Below, 9 single layers are listed together with their mean nearest-neighbour distance and work function, which were obtained from PBEsol calculations in GPAW.

```
crystal    mean nearest-neighbour distance (Å)  work function (eV)
Hf3SnSe8                                2.6690                5.66
WMoTe2Se2                               2.5795                4.64
Ta2WS6                                  2.4208                5.93
TaNbSb2S8                               2.4747                5.55
TaW2MoSe8                               2.5324                5.41
SiTe2                                   2.6957                4.81
Nb3WTe8                                 2.7444                5.10
NbMo3O8                                 2.0214                7.25
MgB12                                   1.7333                5.81
```

The largest mean nearest-neighbour distance in the table is found for Nb3WTe8 (2.7444 Å), the smallest for MgB12 (1.7333 Å). A tendency is seen for the work function to fall as the mean nearest-neighbour distance rises: a larger mean nearest-neighbour distance mostly goes with a smaller work function.

Against the trend, a larger mean nearest-neighbour distance is found for Hf3SnSe8 than for TaW2MoSe8 (2.6690 Å and 2.5324 Å), whereas the work function of Hf3SnSe8 is larger: 5.66 eV, compared with 5.41 eV. Nb3WTe8 and WMoTe2Se2 also depart from the tendency. Although a larger mean nearest-neighbour distance is obtained for Nb3WTe8 (2.7444 Å, compared with 2.5795 Å for WMoTe2Se2), its work function of 5.10 eV is larger than the 4.64 eV found for WMoTe2Se2.